Computed minimum direct gap, electron affinity and ionisation energy across films that contain sulfur

For 8 films that contain sulfur I computed the minimum direct gap, electron affinity and ionisation energy with HSEsol in VASP 6.6.1, and the results are collected in the table below. The geometries used here come from an earlier relaxation with LDA.

```
crystal         crystal structure                    film  minimum direct gap (eV)  electron affinity (eV)  ionisation energy (eV)
SrS(001)                rock salt                  11.8 Å                     3.28                     1.9                     5.2
MgSnSeS(11-20)                R3m                   5.9 Å                     2.58                     3.0                     5.3
NaNbSeS(11-20)              P-6m2                   8.5 Å                     0.64                     3.6                     4.1
FeS2(001)                       –   8 Å, S at the surface                     2.28                     3.8                     6.0
Fe3Se2S4(001)                   –  8 Å, Se at the surface                     2.00                     4.0                     5.8
Fe3Te2S4(001)                   –  8 Å, Te at the surface                     1.55                     4.0                     5.3
CdHgSeS(11-20)                R3m                   8.4 Å                     1.89                     4.3                     6.2
SnS2(110)                   I-42d                   7.6 Å                     2.31                     4.6                     6.9
```

There is a general tendency for the electron affinity to be larger where the ionisation energy is higher, with some exceptions. One pair that goes against the trend is FeS2(001) and Fe3Te2S4(001). The ionisation energy is 6.0 eV for FeS2(001) and 5.3 eV for Fe3Te2S4(001), while the electron affinity is 3.8 eV and 4.0 eV, so the electron affinity of FeS2(001) is smaller despite its higher ionisation energy.